Calculated band gap, effective electron mass, effective hole mass and density of crystals of four elements

Here are 9 crystals of four elements with their band gap, effective electron mass, effective hole mass and density, all calculated with SCAN in VASP.

| crystal | band gap (eV) | electron mass (mₑ) | hole mass (mₑ) | density (g/cm³) |
|---|---|---|---|---|
| Hf4NiPt3Ge4 (R3m) | 1.0 | 1.15 | 0.42 | 12.63 |
| Ti4NiPt3Ge4 (R3m) | 1.0 | 2.29 | 0.75 | 9.42 |
| KLaHf2O6 (Amm2) | 4.1 | 0.62 | 1.36 | 7.70 |
| ScAl2BiO6 (R3) | 3.3 | 0.59 | 1.55 | 6.48 |
| GaInHgTe4 (I-4) | 0.7 | 0.08 | 0.17 | 6.36 |
| LuYAl2O6 (P-3m1) | 4.2 | 0.39 | 1.27 | 5.99 |
| MgAl2SnO6 (R32) | 2.2 | 0.36 | 0.74 | 5.16 |
| CsSnI2Br (P4/mmm) | 0.4 | 0.07 | 0.04 | 4.31 |
| Mg4SiGeO8 (F-43m) | 4.7 | 0.38 | 2.09 | 4.02 |

Of all the crystals here, Hf4NiPt3Ge4 comes out with the highest density (12.63 g/cm³), while Mg4SiGeO8 has the lowest (4.02 g/cm³). I see a tendency for the density to be higher in crystals whose effective electron mass is larger. Compare Mg4SiGeO8 with GaInHgTe4. The effective electron mass is 0.38 mₑ for Mg4SiGeO8 and 0.08 mₑ for GaInHgTe4. The density is 4.02 g/cm³ and 6.36 g/cm³. So Mg4SiGeO8 has the larger effective electron mass and yet the lower density. The crystals that contain germanium (3 of them) have a mean density of 8.69 g/cm³, the others one of 6.00 g/cm³.